Calculations with PBE+D3 in SIESTA supply the volume per atom, density and band gap of 14 crystals that contain oxygen, and these values make up the table below.

```
crystal     structure  volume per atom (Å³)  density (g/cm³)  band gap (eV)
Si2GeSnO8        Immm                 9.635              5.4            1.8
ZnSnO3           C2/m                12.723              6.1            0.5
HgO            P3_221                15.985             11.2            0.6
MgZnO2            R3m                12.220              4.1            1.8
LiAlO2         P4/mmm                 7.565              3.6            3.8
Na2SiO3        Cmc2_1                12.936              2.6            4.0
Ba3Sr2CdO6       Pmmm                18.727              5.9            0.9
MgZnO2          I-42d                12.192              4.1            2.1
LiNO3            R-3c                 9.580              2.4            2.9
SnO2         P4_2/mnm                12.845              6.5            0.2
RbNaO2           Pmmn                17.696              3.3            1.8
Ba4SrCdO6        Pmmm                19.131              6.1            1.8
Al2O3            Cmcm                 8.297              4.1            4.2
Li2CdGeO4      C222_1                12.800              4.3            2.4
```

The largest band gap in the table belongs to Al2O3 (4.2 eV), the smallest to SnO2 (0.2 eV). The band gap and the density tend to move in opposite directions: where the band gap is larger, the density is mostly lower. Consider, as a counterexample, Li2CdGeO4 and RbNaO2. The band gap is 2.4 eV for Li2CdGeO4 and 1.8 eV for RbNaO2, whereas the density is 4.3 g/cm³ and 3.3 g/cm³, so the density of Li2CdGeO4 is higher despite its larger band gap.